# Calculated minimum direct gap, ionisation energy, electron affinity and surface energy for films with (110) faces that contain sulfur

Below are 12 films with (110) faces that contain sulfur with their minimum direct gap, ionisation energy, electron affinity and surface energy. Each value was calculated in GPAW 26.7.0 with r2SCAN.

| crystal | crystal structure | film | minimum direct gap (eV) | ionisation energy (eV) | electron affinity (eV) | surface energy (J/m²) |
|---|---|---|---|---|---|---|
| TiSnS4(110) | Imma | 10.0 Å | 1.14 | 6.5 | 5.357 | 0.33 |
| AgGaS2(110) | I-42d | 6.0 Å | 2.36 | 6.2 | 3.819 | 0.48 |
| Ba2S3(110) | I4_1md | 4.2 Å | 2.24 | 4.4 | 2.192 | 0.39 |
| AlCuS2(110) | I-42d | 7.4 Å | 2.33 | 5.6 | 3.547 | 0.64 |
| LaSO(110) | Cmce | 13.4 Å | 2.15 | 3.7 | 1.621 | 0.98 |
| NaHS(110) | P2_1/m | 8.7 Å | 3.92 | 5.2 | 1.381 | 0.17 |
| Zn3SO2(110) | Cmc2_1 | 15.3 Å | 2.10 | 6.6 | 4.487 | 0.71 |
| CdS(110) | zinc blende | 8.2 Å | 2.05 | 6.3 | 4.204 | 0.46 |
| SnSeS(110) | Imma | 8.0 Å | 1.00 | 6.0 | 5.052 | 0.33 |
| CuInS2(110) | I-42d | 5.8 Å | 1.21 | 5.3 | 4.133 | 0.52 |
| Mg2SeS(110) | P4/mmm | 13.3 Å | 2.97 | 5.7 | 2.696 | 0.40 |
| PbS(110) | rock salt | 8.3 Å | 1.70 | 4.8 | 3.163 | 0.28 |

As a rule of thumb, a larger electron affinity comes with a smaller minimum direct gap in this table. Some crystals do not follow it. AgGaS2(110) is an exception. Its electron affinity is larger than that of LaSO(110) (3.819 eV against 1.621 eV). Yet its minimum direct gap is larger: 2.36 eV against 2.15 eV. The largest minimum direct gap belongs to NaHS(110) (3.92 eV). The smallest minimum direct gap belongs to SnSeS(110) (1.00 eV).